**Computed defect formation energy and maximum shift of a host atom for point defects in crystals that contain indium**

Listed below are the defect formation energy and maximum shift of a host atom of 7 point defects in crystals that contain indium, as calculated with PET-MAD-S 1.6 using UPET 0.3.1.

```
crystal,crystal structure,defect,defect formation energy (eV),max. shift of a host atom (Å)
GaInN2,P3m1,"In-on-Ga antisite, cell of 36 atoms",0.816,0.2
AlGaInAs3,Pmm2,"Ga-on-In antisite (site 2 of 2), cell of 24 atoms",-0.058,0.1
GaInAsN,R3m,"As-on-Ga antisite, cell of 28 atoms",2.120,0.1
Ga4In2Sb3P3,Pmm2,"Ga-on-Sb antisite (site 2 of 2), cell of 24 atoms",0.873,0.3
In2Ag9Au,P4/mmm,"Au interstitial, cell of 25 atoms",2.882,1.7
Al2GaInO6,R3,"Ga-on-Al antisite (site 2 of 2), cell of 40 atoms",3.042,0.1
Ga2In2SbAs3,R3m,"As-on-In antisite (next to 3 As and 1 Sb), cell of 32 atoms",1.740,0.1
```

The defect formation energy is highest for the Ga-on-Al antisite in Al2GaInO6 (3.042 eV) and lowest for the Ga-on-In antisite in AlGaInAs3 (−0.058 eV). A systematic dependence of the maximum shift of a host atom on the defect formation energy cannot be identified from these data. The defects considered carry no charge, and the pure elements were taken as the reservoirs for exchanged atoms.